Computed band gap, Debye temperature and longitudinal speed of sound of crystals of four elements

Calculated values of band gap, Debye temperature and longitudinal speed of sound follow for 9 crystals of four elements. Method: PBEsol. Program: the unnamed code. Note on the mass column: it is taken from the formula and was not calculated.

| crystal | band gap (eV) | mean atomic mass (u) | elastic Debye temperature (K) | longitudinal speed of sound (km/s) |
|---|---|---|---|---|
| ZrVWC2 (R3m) | 0.0 | 70.0 | 551 | 6.7 |
| NaH3SeO5 (Cc) | 3.8 | 18.5 | 308 | 3.9 |
| AlGaInN3 (P6_3mc) | 0.9 | 42.3 | 550 | 7.0 |
| TiTa2VC4 (P4/mmm) | 0.0 | 63.6 | 717 | 7.8 |
| Ca3Ag3AsP2 (P-62c) | 0.0 | 64.5 | 354 | 5.0 |
| Ta2SeSN2 (P4mm) | 0.0 | 83.5 | 346 | 5.3 |
| LiIn2BiSe2 (I-4m2) | 0.0 | 100.6 | 165 | 3.0 |
| Zr3Al3PdIr2 (P-62m) | 0.0 | 93.9 | 319 | 5.1 |
| Lu2WMoO8 (Immm) | 0.0 | 63.1 | 438 | 5.9 |

The trend is positive. Crystals whose longitudinal speed of sound is higher usually show a higher Debye temperature. Compare AlGaInN3 and ZrVWC2. Longitudinal speed of sound: 7.0 km/s and 6.7 km/s. Debye temperature: 550 K and 551 K. So AlGaInN3 has the higher longitudinal speed of sound but the lower Debye temperature. The longitudinal speed of sound ranges from 3.0 km/s for LiIn2BiSe2 to 7.8 km/s for TiTa2VC4.